**Crystals that contain niobium: maximum atomic spin moment and volume per atom**

We report calculated maximum atomic spin moment and volume per atom for 10 crystals that contain niobium. Calculations used PBE in VASP.

```
crystal	max. spin moment of an atom (μB)	volume per atom (Å³)
NbCrF6 (I4/mmm)	3.6	17.69
Nb8Mn2Cu5 (P4_2/mnm)	2.8	15.69
Nb8MnOs6 (Cmm2)	2.2	16.38
Nb6Mn3Ni3C2 (Imm2)	0.8	13.26
Nb3CoRu2Ge3 (Ima2)	0.7	15.27
NbNiP (Pnma)	0.0	13.11
Nb4Zn7Cr2 (R-3m)	0.0	14.78
Nb3NiRu2C3 (Pmma)	0.0	11.69
TaNbV2Ni2 (Amm2)	0.0	14.05
Nb4CrSi3 (I4/mcm)	0.0	15.29
```

The largest volume per atom is found for NbCrF6, the smallest volume per atom for Nb3NiRu2C3. The data show a general trend of volume per atom rising with maximum atomic spin moment. Nb6Mn3Ni3C2 deviates from this trend: its maximum atomic spin moment (0.8 μB) exceeds that of Nb4CrSi3 (0.0 μB), yet its volume per atom (13.26 Å³) is smaller than that of Nb4CrSi3 (15.29 Å³). For the subset of 4 crystals that contain nickel, the mean volume per atom is 13.03 Å³. For the remaining crystals it is 15.85 Å³.